## Computed Young's modulus, mean nearest-neighbour distance and density of selected crystals that contain silver

The table below gives the Young's modulus, mean nearest-neighbour distance and density of 15 crystals that contain silver. All values were calculated with PET-OMat-S in UPET.

| crystal | Young's modulus (GPa) | mean nearest-neighbour distance (Å) | density (g/cm³) |
|---|---|---|---|
| CuAg2Sn (P3m1) | 27.6 | 2.7731 | 8.889 |
| MgCdAg2 (Heusler) | 57.5 | 2.9095 | 7.717 |
| CdCuAgSiSe4 (I-4) | 53.0 | 2.4300 | 5.283 |
| Cu3Ag (Cu3Au type) | 104.0 | 2.6603 | 9.308 |
| Cd2Cu3AgSn2Se8 (C2) | 47.2 | 2.5028 | 5.523 |
| MnAlCdAgO4 (I-4) | 70.2 | 1.9553 | 5.356 |
| ScAlCdAg (F-43m) | 65.2 | 2.9240 | 6.304 |
| TaAgN2 (R-3m) | 138.6 | 2.1079 | 9.615 |
| ScAgSeS (Cc) | 24.2 | 2.5160 | 4.171 |
| Cu4AgPt (Cm) | 102.1 | 2.5723 | 11.403 |
| Na2Cu3AgCl6 (P31m) | 19.1 | 2.4112 | 3.259 |
| Co2Cu4Ag (C2/m) | 131.6 | 2.4697 | 9.124 |
| TiAlAgRu (I-4m2) | 81.6 | 2.6718 | 7.667 |
| SrGaAg2 (R-3m) | 43.9 | 2.8664 | 6.148 |
| Mg4GaInAg2S8 (Amm2) | 49.6 | 2.4287 | 3.354 |

The density ranges from 3.259 g/cm³ for Na2Cu3AgCl6 to 11.403 g/cm³ for Cu4AgPt. There is a tendency for the density to be higher when the Young's modulus is higher. The tendency does not hold for MnAlCdAgO4 and CuAg2Sn. With 70.2 GPa against 27.6 GPa, MnAlCdAgO4 has the higher Young's modulus, but with 5.356 g/cm³ against 8.889 g/cm³, its density is lower. The 3 crystals that contain selenium have a mean density of 4.992 g/cm³. For the others, the mean is 7.345 g/cm³.